## Films that contain silver: ionisation energy and band gap

Below are ionisation energy and band gap for 7 films that contain silver. The values were computed with LDA, using SIESTA.

| crystal | crystal structure | film | ionisation energy (eV) | band gap (eV) |
|---|---|---|---|---|
| Li3Ag2F5(001) | – | 10 Å, Ag at the surface | 4.956 | 0.16 |
| AgBr(110) | – | 14 Å, Ag at the surface | 5.265 | 0.58 |
| Ag2O(111) | Pn-3m | 5.4 Å | 5.636 | 0.79 |
| AgCl(001) | – | 8 Å, Ag at the surface | 5.532 | 1.13 |
| Rb2Ag5Br7(110) | – | 14 Å, Rb at the surface | 1.946 | 1.25 |
| Na3Ag2Cl5(001) | – | 14 Å, Ag at the surface | 5.989 | 1.76 |
| Na2AgCl3(001) | – | 8 Å, Na at the surface | 4.513 | 2.19 |

Na3Ag2Cl5(001) has the highest ionisation energy in the table (5.989 eV), Rb2Ag5Br7(110) the lowest (1.946 eV). No clear connection between ionisation energy and band gap is apparent here.